**Computed values: density and mean nearest-neighbour distance of crystals of four elements**

Below are the density and mean nearest-neighbour distance of 19 crystals of four elements. We calculated them with PET-MAD-S 1.6, using UPET. The mean atomic mass is not a calculated result. It follows directly from the formula.

```
crystal      structure  density (g/cm³)  mean nearest-neighbour distance (Å)  mean atomic mass (u)
YGa4BN6           P3m1            5.568                               1.8772                    39
Zn2GeSnO6           R3            6.541                               1.9448                    42
Na4WMoO8         F-43m            4.463                               1.9474                    36
HfAl2PbO6        I-42m            8.608                               1.9924                    54
NbCu2BrN2        P-6m2            6.971                               2.1422                    55
Ga4Sb3As2N3         Cm            5.779                               2.1580                    70
Sc8AlInN10        P2/m            4.802                               2.2008                    32
AlGa3AsP3         P3m1            4.003                               2.3787                    50
HfCoSi2Ge2         R3m            7.536                               2.3852                    73
KLiHI             P4mm            2.618                               2.3927                    43
NiAgAsCl           R3m            6.340                               2.4242                    69
Ga2In2AsP3          Pm            4.721                               2.4351                    67
GaIn2AsP2        I-4m2            4.902                               2.4911                    73
CsTlBrF2          Imm2            5.446                               2.5190                    91
TiNbV2Si4         Pmm2            5.186                               2.5333                    44
AlGa6InSb8       F-43m            5.353                               2.6718                    96
Ba2IBrF2        P2_1/m            5.250                               2.9250                    87
La3Ag3AuSn4         Cm            8.437                               2.9250                   128
Na2YAuI6         Fm-3m            4.289                               3.2219                   109
```

These crystals show no clear relation between mean atomic mass and density.